## Table of maximum zone-centre phonon frequency without LO shift and minimum optical phonon frequency for crystals of space group I4mm

The following table gathers 7 crystals of space group I4mm, together with their maximum zone-centre phonon frequency without LO shift and minimum optical phonon frequency as calculated at the MACE-MPA-0 level in MACE. Only the mean atomic mass stands apart here, as it is obtained from the formula and not from the calculations.

\begin{tabular}{lrrr}
\hline
crystal & max. phonon at Γ, no LO shift (cm⁻¹) & min. optical phonon at Γ (cm⁻¹) & mean atomic mass (u) \\
\hline
HfTiGe2O6 & 826.14 & -155 & 46.8 \\
ZrRuPb2O6 & 741.91 & -105 & 70.3 \\
Ca3HfMoO7 & 700.24 & -120 & 42.2 \\
GdAl3Ni & 348.31 & 90 & 59.4 \\
AlNiCu & 290.94 & 187 & 49.7 \\
Ti2Cu3RuW2 & 241.34 & 43 & 94.4 \\
Pb5Te2SeS2 & 237.65 & -81 & 143.4 \\
\hline
\end{tabular}

On the whole, the mean atomic mass falls as the maximum zone-centre phonon frequency without LO shift rises: where the maximum zone-centre phonon frequency without LO shift is higher, the mean atomic mass is usually lower. Not every pair follows the trend. Compare ZrRuPb2O6 and AlNiCu: the maximum zone-centre phonon frequency without LO shift is 741.91 cm⁻¹ for ZrRuPb2O6 and 290.94 cm⁻¹ for AlNiCu, while the mean atomic mass is 70.3 u and 49.7 u, so here the mean atomic mass is higher for the crystal whose maximum zone-centre phonon frequency without LO shift is higher.

In the table of phonon frequencies, a negative entry is the usual way of writing an imaginary frequency, and whenever one appears it tells us that the structure is not stable in the form we gave it.